None of the values in this table are measured. The mean nearest-neighbour distance and formation energy of these 10 crystals of space group Pm come from MACE-MPA-0 calculations carried out in MACE 0.3.16. The mean atomic mass follows from the formula of each crystal and was not calculated.

\begin{tabular}{lrrr}
\hline
crystal & mean nearest-neighbour distance (Å) & formation energy (eV/atom) & mean atomic mass (u) \\
\hline
HfSiGeN4 & 1.816 & -0.848 & 48 \\
Ga3InSb3P & 2.559 & -0.156 & 90 \\
ZnCd3Sn2O8 & 2.131 & -1.493 & 55 \\
AlGa4In3P8 & 2.429 & -0.360 & 56 \\
Ni4SiGe3 & 2.335 & -0.354 & 60 \\
Ge2SiN4 & 1.795 & -0.456 & 33 \\
BaZrAl4Si3Ge & 2.573 & -0.209 & 49 \\
CoNiPt2Ge4 & 2.407 & -0.393 & 100 \\
TiSnPb2O6 & 2.063 & -1.997 & 68 \\
TiNiPdPtSi4 & 2.424 & -0.516 & 65 \\
\hline
\end{tabular}

The largest mean nearest-neighbour distance in the table belongs to BaZrAl4Si3Ge, at 2.573 Å, and the smallest to Ge2SiN4, at 1.795 Å. You will see that mean nearest-neighbour distance and formation energy tend to rise together: where the mean nearest-neighbour distance is larger, the formation energy is mostly higher as well. A counterexample is ZnCd3Sn2O8, which has a larger mean nearest-neighbour distance than Ge2SiN4 (2.131 Å against 1.795 Å) and still a formation energy that is lower (−1.493 eV/atom against −0.456 eV/atom).